The table below gives the minimum direct gap, density and volume per atom of 10 crystals of three elements. I calculated all values with PBE+U in the unnamed code.

\begin{tabular}{lrrr}
\hline
crystal & minimum direct gap (eV) & density (g/cm³) & volume per atom (Å³) \\
\hline
Si2SnO6 (C222) & 3.20 & 3.0 & 16.53 \\
Mg7ZnO8 (Cmmm) & 3.91 & 3.9 & 9.69 \\
Mg7ZnSe8 (Cmmm) & 1.24 & 4.3 & 20.73 \\
Si3GeO8 (P4/mmm) & 0.89 & 4.7 & 8.34 \\
Ti3GeO8 (P4/mmm) & 0.60 & 5.0 & 9.52 \\
WMo2O9 (P-3m1) & 0.45 & 5.2 & 13.93 \\
GaCuSe2 (I-42d) & 0.70 & 5.3 & 22.97 \\
PbZrO3 (cubic perovskite) & 2.44 & 7.8 & 14.67 \\
ZrHfO4 (P-4m2) & 4.34 & 8.1 & 11.47 \\
LuNiSb (half-Heusler) & 1.16 & 9.6 & 20.59 \\
\hline
\end{tabular}

The minimum direct gap ranges from 0.45 eV for WMo2O9 to 4.34 eV for ZrHfO4. Across this set, the minimum direct gap gives no reliable indication of the density.